This table holds the lattice parameter a, formation energy and density of 8 crystals of space group Pm-3m that contain oxygen, calculated with r2SCAN in VASP. I did not calculate the mean atomic mass. It is fixed by the formula of each crystal.

| crystal | mean atomic mass (u) | a (Å) | formation energy (eV/atom) | density (g/cm³) |
|---|---|---|---|---|
| Ba3GeO | 100.12 | 5.370 | -1.498 | 5.369 |
| Hf3SnO8 | 65.18 | 5.048 | -3.266 | 10.100 |
| Sr3SiO | 61.39 | 5.042 | -1.487 | 3.976 |
| Zn3CdO4 | 46.57 | 4.422 | -1.379 | 7.155 |
| MgZn3O4 | 35.56 | 4.259 | -1.930 | 6.115 |
| Mg3CuO4 | 25.06 | 4.192 | -2.453 | 4.517 |
| Mg3SiO | 23.40 | 4.174 | -1.136 | 2.671 |
| Li3ClO | 14.45 | 3.854 | -2.007 | 2.097 |

Ba3GeO has the largest lattice parameter a in the table, 5.370 Å, and Li3ClO has the smallest lattice parameter a, 3.854 Å. There is no swap anywhere. The sequence by mean atomic mass matches the sequence by lattice parameter a entry for entry. Taking only the 3 crystals that contain magnesium, I get a mean lattice parameter a of 4.208 Å, against 4.747 Å for all other entries.